Table of mean nearest-neighbour distance and density of states near the Fermi level for crystals of space group P3m1

Here we list mean nearest-neighbour distance and density of states near the Fermi level for 17 crystals of space group P3m1. The calculations used r2SCAN+rVV10 and were run in the unnamed code. The mean atomic mass is given by the formula of each crystal. It is not a result of the calculations.

| crystal | mean nearest-neighbour distance (Å) | DOS within 0.2 eV of the Fermi level (states/eV per atom) | mean atomic mass (u) |
|---|---|---|---|
| Pt2TeSe2S | 2.523 | 0.24 | 118.0 |
| Sn2Te3Se | 2.951 | 0.49 | 116.5 |
| InGe2SbTe5 | 2.900 | 0.28 | 113.3 |
| Hf2TeSe2S | 2.662 | 0.18 | 112.4 |
| HfTiTe2Se2 | 2.681 | 0.27 | 106.6 |
| ZrWSe4 | 2.615 | 0.30 | 98.5 |
| In3NiCu | 2.623 | 0.20 | 93.3 |
| RuW3CN3 | 2.103 | 0.58 | 88.3 |
| WSnS4 | 2.487 | 0.22 | 71.8 |
| Si2Ge2PbC | 2.245 | 0.22 | 70.1 |
| HfNbRu2N4 | 2.028 | 0.38 | 66.2 |
| WSiC2 | 1.922 | 0.36 | 59.0 |
| TaSi3Ge2C2 | 2.124 | 0.34 | 54.3 |
| HfSi3Ge2C2 | 2.101 | 0.26 | 54.0 |
| TaSi2C3 | 1.853 | 0.32 | 45.5 |
| Cr3RuCN3 | 1.988 | 0.70 | 38.9 |
| NbSi2C3 | 1.851 | 0.35 | 30.9 |

The table shows a trend. Where the mean nearest-neighbour distance is larger, the mean atomic mass is mostly higher. The trend does not hold for HfTiTe2Se2 and Pt2TeSe2S. Mean nearest-neighbour distance: 2.681 Å for HfTiTe2Se2, 2.523 Å for Pt2TeSe2S. Mean atomic mass: 106.6 u for HfTiTe2Se2, 118.0 u for Pt2TeSe2S. So HfTiTe2Se2 has the larger mean nearest-neighbour distance, but its mean atomic mass is lower. Si2Ge2PbC and RuW3CN3 also break the trend. Mean nearest-neighbour distance: 2.245 Å for Si2Ge2PbC, 2.103 Å for RuW3CN3. Mean atomic mass: 70.1 u for Si2Ge2PbC, 88.3 u for RuW3CN3. So Si2Ge2PbC has the larger mean nearest-neighbour distance but the lower mean atomic mass.